## Summary of distance to the site's neighbours and change in volume per atom for point defects in crystals that contain carbon

Using UPET 0.3.1 with PET-OMAD-S, we calculated the distance to the site's neighbours and change in volume per atom of 13 point defects in crystals that contain carbon. The table summarizes the values.

```
crystal   crystal structure                                                              defect  mean distance to neighbours (Å)  change in volume (%)
Si7Ge3C4               Imm2                                                             12.5% N                             1.93                  -1.9
Si4SnC5                 R3m                                           N-doped, cell of 30 atoms                             1.95                  -0.4
Si2GeC                P-4m2                                                            6.25% Al                             2.08                   0.5
Ti3AlC2            P6_3/mmc                                                            16.7% Mo                             2.10                  -1.2
Si5Ge3C2                R3m                                           B-doped, cell of 30 atoms                             2.11                   0.5
Ti2CN                  R-3m                                                               25% O                             2.17                   0.3
HfMoC                  P3m1                                           N-doped, cell of 27 atoms                             2.18                  -0.3
HfNbC2                 R-3m                                          Ti-doped, cell of 28 atoms                             2.21                  -0.6
Ta3Nb2C5               R-3m                                                               20% B                             2.27                   1.7
Hf2CN                P4/mmm                                                             12.5% B                             2.30                   0.7
ZrTi2C             P6_3/mmc                                                               25% P                             2.38                   3.8
WC                     Immm  O-doped, −1.5% biaxial strain in the (110) plane, cell of 32 atoms                             2.38                   1.2
Si9GeC2                P3m1                                                            11.1% As                             2.41                   0.6
```

The largest distance to the site's neighbours in the table belongs to Si9GeC2 with 11.1% As (2.41 Å), and the smallest belongs to Si7Ge3C4 with 12.5% N (1.93 Å). In most cases, a larger distance to the site's neighbours goes together with a larger change in volume per atom.

One exception: Ti-doped HfNbC2 has a larger distance to the site's neighbours than Si2GeC with 6.25% Al (2.21 Å against 2.08 Å), while the change in volume per atom of Ti-doped HfNbC2 is smaller (-0.6 % against 0.5 %). The same departure from the tendency is seen for Si9GeC2 with 11.1% As relative to Ta3Nb2C5 with 20% B. Si9GeC2 with 11.1% As has a larger distance to the site's neighbours, 2.41 Å as opposed to 2.27 Å. Its change in volume per atom is nevertheless smaller, at 0.6 % compared with 1.7 % for Ta3Nb2C5 with 20% B. Splitting the table by whether the crystals contain silicon gives 5 crystals with a mean distance to the site's neighbours of 2.10 Å, and a mean of 2.25 Å for the rest.